Results for films with (11-20) faces: mean nearest-neighbour distance and electron affinity

This table covers 15 films with (11-20) faces. Their mean nearest-neighbour distance and electron affinity come from PBE calculations run in VASP.

\begin{tabular}{lrrrr}
\hline
crystal & crystal structure & film & mean nearest-neighbour distance (Å) & electron affinity (eV) \\
\hline
KNaCl2(11-20) & R-3m & 10.6 Å & 2.85 & 1.652 \\
Y2Pt2BiSb(11-20) & R3m & 4.7 Å & 2.72 & 3.382 \\
AlGa2Sb3(11-20) & P3m1 & 6.6 Å & 2.69 & 4.594 \\
Cd2TeSe(11-20) & P3m1 & 6.8 Å & 2.68 & 3.965 \\
Al3Ga2Sb4As(11-20) & R3m & 8.7 Å & 2.62 & 4.021 \\
Ga5SbAs4(11-20) & R3m & 8.3 Å & 2.49 & 3.910 \\
AlGaSbP(11-20) & – & 8 Å, Sb at the surface & 2.44 & 3.876 \\
Al5Sb2P3(11-20) & R3m & 4.1 Å & 2.38 & 3.683 \\
ZnS(11-20) & R3m & 5.8 Å & 2.29 & 3.551 \\
NaYF4(11-20) & R-3m & 7.9 Å & 2.21 & 1.533 \\
LaLuO3(11-20) & – & 8 Å, La at the surface & 2.18 & 1.377 \\
Al4C3(11-20) & R-3m & 5.0 Å & 1.96 & 4.367 \\
YAlO3(11-20) & – & 11 Å, O at the surface & 1.95 & 2.480 \\
TiSiC2(11-20) & R3m & 6.4 Å & 1.88 & 3.478 \\
ZnSiN2(11-20) & P3m1 & 4.6 Å & 1.76 & 4.452 \\
\hline
\end{tabular}

At 4.594 eV, the electron affinity of AlGa2Sb3(11-20) is the largest in the set, and at 1.377 eV, that of LaLuO3(11-20) is the smallest. Sorting by the electron affinity leaves the mean nearest-neighbour distance without a clear pattern. For the rest of the table the mean electron affinity is 3.577 eV, compared with 2.465 eV for the 3 crystals that contain yttrium.